For 9 crystals of space group P-4m2 we have calculated the density, band gap, formation energy and mean nearest-neighbour distance with vdW-DF-C09, using SIESTA 5.4.2, and the results are collected in the following table.

```
crystal      density (g/cm³)  band gap (eV)  formation energy (eV/atom)  mean nearest-neighbour distance (Å)
CsKMgSe2                3.49          1.514                      -1.006                                 2.98
CsKCdSe2                4.24          0.794                      -0.758                                 3.01
CsKZnSe2                4.14          0.694                      -0.670                                 2.92
Ni3Pt3As2              13.87          0.000                      -0.013                                 2.60
Ni3Pt3P2               13.32          0.000                      -0.105                                 2.50
Ni3Pt3Pb2              15.80          0.000                       0.063                                 2.76
Ni3Pt3Sn2              14.17          0.000                      -0.289                                 2.71
In3AuSb2Te2             6.24          0.000                      -0.035                                 2.80
In3AgSb2Te2             5.70          0.000                      -0.086                                 2.81
```

- Crystals with a larger band gap tend to have a larger mean nearest-neighbour distance as well, though the rule is not without exceptions.
- CsKMgSe2 is an exception: its band gap is larger than that of CsKCdSe2 (1.514 eV against 0.794 eV), yet its mean nearest-neighbour distance is smaller, 2.98 Å against 3.01 Å.
- The mean nearest-neighbour distance spans a range from 2.50 Å for Ni3Pt3P2 up to 3.01 Å for CsKCdSe2.